The band gap and effective hole mass of 18 crystals of space group I-4m2 are shown below. They were computed with SIESTA 5.4.2 at the PBE level. Before the calculations, all structures were relaxed with PBEsol. Unlike the other values, the mean atomic mass follows directly from the formula.

```
crystal     band gap (eV)  mean atomic mass (u)  hole mass (mₑ)
LaTaSiGeO8          3.080                  45.7             1.2
YSc2InN4            0.712                  43.7             0.3
LaMg2TaN4           0.366                  53.1             0.6
YSc2AlN4            0.368                  32.7             0.3
ZrHfTi2O8           3.485                  41.1             3.3
Si9Ge               0.506                  32.5             0.2
Si2Ge3Sn            0.307                  65.5             0.1
TiSi2C3             0.830                  23.3             0.7
AlB2PN2             0.997                  17.9             0.4
AlGa2As3            0.912                  65.2             0.1
YTaSi2O8            3.425                  37.8             2.4
LuTaSi2O8           3.506                  45.0             3.7
GaB2PN2             0.925                  25.1             0.3
Al3Ga2As4P          1.325                  55.1             0.2
YSc2GaN4            0.590                  38.1             0.3
ZrHfGe2O8           4.245                  45.2             2.3
MgCd4S5             1.653                  63.4             0.4
ZrTi2GeO8           1.700                  32.3             1.8
```

The effective hole mass and the band gap tend to rise together. A larger effective hole mass usually goes with a larger band gap. LaMg2TaN4 goes against this tendency when set beside Al3Ga2As4P. Its effective hole mass is larger (0.6 mₑ against 0.2 mₑ). Its band gap is smaller (0.366 eV against 1.325 eV). Averaged over the 6 crystals that contain oxygen, the effective hole mass is 2.5 mₑ. Averaged over the others, it is 0.3 mₑ.